Calculations with PET-OMAD-S in UPET gave the volume per atom and density of the 9 crystals of two elements listed here. The mean atomic mass followed from the formula and was not part of the calculated results.

```
crystal,structure,volume per atom (Å³),density (g/cm³),mean atomic mass (u)
Al2Mo,Fmmm,15.259,5.438,50
Ge7C,P-43m,19.631,5.503,65
Zr3Si,Cu3Au type,19.043,6.578,75
AgAs,NiAs type,19.286,7.869,91
SrPd2,cubic Laves,19.590,8.489,100
IrSi,wurtzite,18.582,9.843,110
PtSi,NiAs type,15.676,11.820,112
RuRe,WC type,13.925,17.128,144
Sn5Bi3,R3m,29.985,8.449,153
```

Crystals with a higher density mostly had a higher mean atomic mass as well. One exception was IrSi: its density was higher than that of Sn5Bi3 (9.843 g/cm³ against 8.449 g/cm³), yet its mean atomic mass was lower (110 u against 153 u). Sn5Bi3 had heavier atoms than IrSi, yet it was less dense. The reason was the volume per atom, which was 29.985 Å³ for Sn5Bi3 and 18.582 Å³ for IrSi. The density of SrPd2 (8.489 g/cm³) was close to that of Sn5Bi3 (8.449 g/cm³). Their mean atomic mass, however, was clearly different, at 100 u and 153 u. RuRe had the highest density in the table (17.128 g/cm³), and Al2Mo had the lowest density (5.438 g/cm³).